# Band gap, ionisation energy and electron affinity of films that contain selenium

Here we collect the band gap, ionisation energy and electron affinity of 10 films that contain selenium. Every value was calculated with HSE06@PBE, using GPAW 26.7.0. All calculations start from crystal structures relaxed with PBE.

| crystal | crystal structure | film | band gap (eV) | ionisation energy (eV) | electron affinity (eV) |
|---|---|---|---|---|---|
| Cd2TeSe(11-20) | R3m | 4.5 Å | 2.61 | 6.082 | 3.476 |
| Ga2Se3(010) | Cc | 12.0 Å | 2.11 | 6.014 | 3.905 |
| Mg3Zn3Se5S(010) | Cm | 18.5 Å | 2.88 | 6.633 | 3.750 |
| ZnIn2Se4(101) | I-42m | 10.5 Å | 1.81 | 6.386 | 4.573 |
| Cd3TeSeS(010) | Imm2 | 4.4 Å | 2.35 | 5.899 | 3.551 |
| Al2SeS(100) | Pmn2_1 | 7.5 Å | 2.01 | 5.699 | 3.689 |
| Zn3CdHg2Se6(010) | Cm | 12.7 Å | 1.63 | 6.153 | 4.518 |
| CaSe(001) | rock salt | 8.9 Å | 3.44 | 5.380 | 1.936 |
| Cd3Te2Se(11-20) | P3m1 | 4.6 Å | 2.59 | 5.999 | 3.410 |
| Bi2Se3(001) | Pnma | 17.1 Å | 1.54 | 5.693 | 4.152 |

A larger band gap mostly goes with a smaller electron affinity in this table, although the trend is not strict. Not all crystals follow this pattern. The band gap is larger for Mg3Zn3Se5S(010) (2.88 eV) than for Cd3TeSeS(010) (2.35 eV), whereas the electron affinity of Mg3Zn3Se5S(010) (3.750 eV) is larger than that of Cd3TeSeS(010) (3.551 eV). Looking down the band gap column, the largest value belongs to CaSe(001) (3.44 eV) and the smallest to Bi2Se3(001) (1.54 eV).